8 crystals that contain fluorine. Columns: minimum direct gap and maximum atomic spin moment. Values calculated with r2SCAN, run in GPAW. The results do not establish that all these crystals can be prepared. Several may exist only on paper.

<table>
<tr><th>crystal</th><th>structure</th><th>minimum direct gap (eV)</th><th>max. spin moment of an atom (μB)</th></tr>
<tr><td>MnF2</td><td>P4_2/mnm</td><td>2.85</td><td>4.50</td></tr>
<tr><td>BaMnSbF</td><td>P4/nmm</td><td>1.13</td><td>4.06</td></tr>
<tr><td>SrMnSbF</td><td>P4/nmm</td><td>1.13</td><td>3.99</td></tr>
<tr><td>MnPbSbF</td><td>P4/nmm</td><td>0.50</td><td>3.98</td></tr>
<tr><td>FeOF</td><td>Pmn2_1</td><td>1.89</td><td>3.97</td></tr>
<tr><td>CaMnSbF</td><td>P4/nmm</td><td>1.06</td><td>3.93</td></tr>
<tr><td>FeF2</td><td>rutile</td><td>1.24</td><td>3.59</td></tr>
<tr><td>FeF2</td><td>P4_2/mnm</td><td>1.27</td><td>3.59</td></tr>
</table>

Replacing one element down its group raises the maximum atomic spin moment each time: CaMnSbF 3.93 μB, SrMnSbF 3.99 μB, BaMnSbF 4.06 μB. Checked minimum direct gap against maximum atomic spin moment: no clear connection in these data. 5 crystals contain manganese. Their mean maximum atomic spin moment is 4.09 μB, against 3.72 μB for the rest.